Point defects in crystals that contain germanium: maximum shift of a host atom, outward shift of the neighbours and defect formation energy

This table holds maximum shift of a host atom, outward shift of the neighbours and defect formation energy of 9 point defects in crystals that contain germanium. Each value is a MACE-MPA-0 result from MACE.

| crystal | crystal structure | defect | max. shift of a host atom (Å) | mean outward shift of neighbours (Å) | defect formation energy (eV) |
|---|---|---|---|---|---|
| Si2GeN4 | Cc | Si-on-Ge antisite, cell of 28 atoms | 0.10 | −0.1 | −2.487 |
| GeSb2Te3Se | – | Se vacancy, sheet, cell of 27 atoms | 0.17 | −0.1 | 1.159 |
| Ti4Si3Ge | Fmmm | Ge-on-Ti antisite (site 2 of 2), cell of 32 atoms | 0.19 | 0.0 | 1.581 |
| GeSb2Te3S | – | Sb vacancy (site 2 of 2), sheet, cell of 27 atoms | 0.25 | 0.1 | 0.975 |
| Ge6Te5Se | Cm | Ge-on-Te antisite (site 3 of 5), cell of 36 atoms | 0.36 | −0.3 | 1.149 |
| Ge7C | P-43m | Ge vacancy (next to 1 C), cell of 31 atoms | 0.49 | 0.3 | 1.431 |
| Si5Ge3 | P3m1 | Si vacancy (site 4 of 5), cell of 31 atoms | 0.69 | 0.5 | 2.724 |
| Si3Ge2Sn2C3 | R3m | Sn vacancy (4-fold site), cell of 29 atoms | 0.71 | 0.3 | 4.558 |
| In2SiGeO7 | Cm | Si-on-In antisite, cell of 33 atoms | 0.98 | −0.3 | −1.351 |

Crystals with a higher defect formation energy mostly have a larger outward shift of the neighbours as well. The Se vacancy in GeSb2Te3Se and the Sb vacancy in GeSb2Te3S go against this. The Se vacancy in GeSb2Te3Se has the higher defect formation energy (1.159 eV against 0.975 eV), yet its outward shift of the neighbours is smaller: −0.1 Å against 0.1 Å. All defects here are neutral, and atoms are exchanged with the pure elements.